Computed density of states near the Fermi level, volume per atom and density for crystals that contain gallium

This brief covers 12 crystals that contain gallium. Their density of states near the Fermi level, volume per atom and density, as listed in the table, were calculated with PBEsol in GPAW.

| crystal | structure | DOS within 0.2 eV of the Fermi level (states/eV per atom) | volume per atom (Å³) | density (g/cm³) |
|---|---|---|---|---|
| Ga2InSb2As | I-4m2 | 0.385 | 28.42 | 5.578 |
| Na6ZnGa2 | C2/m | 0.386 | 26.10 | 2.423 |
| AlGaSe3 | Imma | 0.207 | 21.35 | 5.189 |
| LaGaTe2H2 | Pmm2 | 0.225 | 20.30 | 6.352 |
| La2MnGa6 | Fm-3m | 0.337 | 19.46 | 7.122 |
| GaInAsN | R3m | 0.105 | 18.99 | 5.978 |
| ZnAlGa | R-3m | 0.330 | 17.66 | 5.080 |
| Ga6AgIr | P-6m2 | 0.396 | 17.19 | 8.674 |
| VGa2 | P6_422 | 0.876 | 14.76 | 7.138 |
| TiGaNiRu | P4mm | 0.387 | 13.20 | 8.724 |
| MnGaNi2 | Heusler | 0.679 | 11.74 | 8.562 |
| Mn4AlGaC2 | P-6m2 | 0.626 | 10.72 | 6.592 |

A higher density is, for the most part, accompanied by a smaller volume per atom. The tendency does not hold for Ga6AgIr and Mn4AlGaC2. Although Ga6AgIr has a higher density (8.674 g/cm³, against 6.592 g/cm³ for Mn4AlGaC2), its volume per atom of 17.19 Å³ is larger than the 10.72 Å³ of Mn4AlGaC2. Density is the mean atomic mass divided by the volume per atom. For Ga6AgIr, the larger volume per atom is outweighed by a heavier mean atomic mass, 89.80 u compared with 42.56 u for Mn4AlGaC2, and Ga6AgIr is therefore the denser crystal. In terms of volume per atom, Ga2InSb2As (28.42 Å³) and Mn4AlGaC2 (10.72 Å³) mark the two ends of the range.